Crystals of space group Pm that contain ruthenium: lattice parameter c, lattice parameter b and mean nearest-neighbour distance

This screening covers 9 crystals of space group Pm that contain ruthenium. For each crystal, the lattice parameter c, lattice parameter b and mean nearest-neighbour distance were computed at the r2SCAN level using GPAW.

| crystal | c (Å) | b (Å) | mean nearest-neighbour distance (Å) |
|---|---|---|---|
| Al2RhRu | 7.3119 | 4.2221 | 2.57 |
| Al3Cu4Ru3 | 6.5475 | 4.1661 | 2.50 |
| CoPt2RuSi4 | 6.1448 | 3.3214 | 2.35 |
| Pt2Ru2Si3Ge | 6.3996 | 3.2018 | 2.43 |
| Ni2PtRuSi4 | 6.1356 | 3.1929 | 2.34 |
| NiPtRu2Si4 | 6.2403 | 3.1169 | 2.38 |
| Ti3TaNbRu5 | 6.9571 | 3.1042 | 2.67 |
| HfNiRu2Si4 | 6.2055 | 3.0839 | 2.36 |
| Al4NiCuRhRu | 8.3353 | 2.9922 | 2.53 |

Of all crystals listed, Al2RhRu has the largest lattice parameter b (4.2221 Å). Al4NiCuRhRu has the smallest lattice parameter b (2.9922 Å). Within this set, the lattice parameter c does not follow the lattice parameter b in any evident way. The mean lattice parameter b is 3.7935 Å for the 3 crystals that contain aluminium. It is 3.1702 Å for all other crystals listed.